The table below gives the mean nearest-neighbour distance and band gap of 8 crystals that contain calcium, calculated with r2SCAN in VASP.

```
crystal     structure  mean nearest-neighbour distance (Å)  band gap (eV)
CaTl        CsCl type                                3.340          0.000
CaY2Se4        spinel                                2.833          2.592
CaHClO         P6_3mc                                1.737          6.101
SrCaSi           Pnma                                3.115          0.684
CaBe3O4         I-42m                                1.739          5.682
BaCa2Ti3O9       Cmmm                                2.093          2.248
KCaZrTaO6       F-43m                                2.169          3.244
CaLi5          P6/mmm                                3.037          0.000
```

Of all the crystals listed, CaTl has the largest mean nearest-neighbour distance (3.340 Å) and CaHClO the smallest (1.737 Å). A larger mean nearest-neighbour distance usually goes with a smaller band gap in this table. This is a tendency, and it has exceptions. A counterexample is CaY2Se4, which has a larger mean nearest-neighbour distance than BaCa2Ti3O9 (2.833 Å against 2.093 Å) and still a band gap that is larger (2.592 eV against 2.248 eV).